For 19 crystals that contain platinum we tabulate the elastic constant C11, formation energy and elastic constant C44. These are computed results, obtained with PET-OMat-S using UPET.

```
crystal,structure,C11 (GPa),formation energy (eV/atom),C44 (GPa)
Ti2PtSi2,P4/mbm,301,-0.90,101.32
Al8Pt3Ru5,Pm-3m,358,-0.87,112.36
Al2CoPt,P4/mmm,185,-0.77,99.60
Al3AgPtRh,P4mm,161,-0.69,64.93
LaPd3Pt2,P6/mmm,188,-0.64,53.81
AlFeNiPt,F-43m,121,-0.43,77.38
TiCoPt3Si10,R3m,185,-0.38,28.92
AlCoPt,P3m1,255,-0.33,65.83
MnPtP,half-Heusler,140,-0.28,26.29
Al6CuPt,P-6m2,106,-0.25,12.19
Fe2NiPt,P4/mmm,225,-0.17,117.75
MnNi3Pt4,P4mm,256,-0.15,95.67
Pt2RuMo3Si3,P3m1,252,-0.12,21.86
MnNi3Pt2,P4/mmm,313,-0.09,102.01
FeNi4Pd2Pt,P4mm,240,-0.05,104.49
FeCo6Pt,Fm-3m,247,-0.02,127.51
AuPt7,Fm-3m,265,0.02,67.96
CoPtW6,Pm-3,506,0.11,65.48
PtW2Si5,P4/mmm,104,0.23,25.75
```

The highest formation energy in the table belongs to PtW2Si5, at 0.23 eV/atom, and the lowest to Ti2PtSi2, at -0.90 eV/atom. The elastic constant C11 and the formation energy show no obvious connection across these crystals.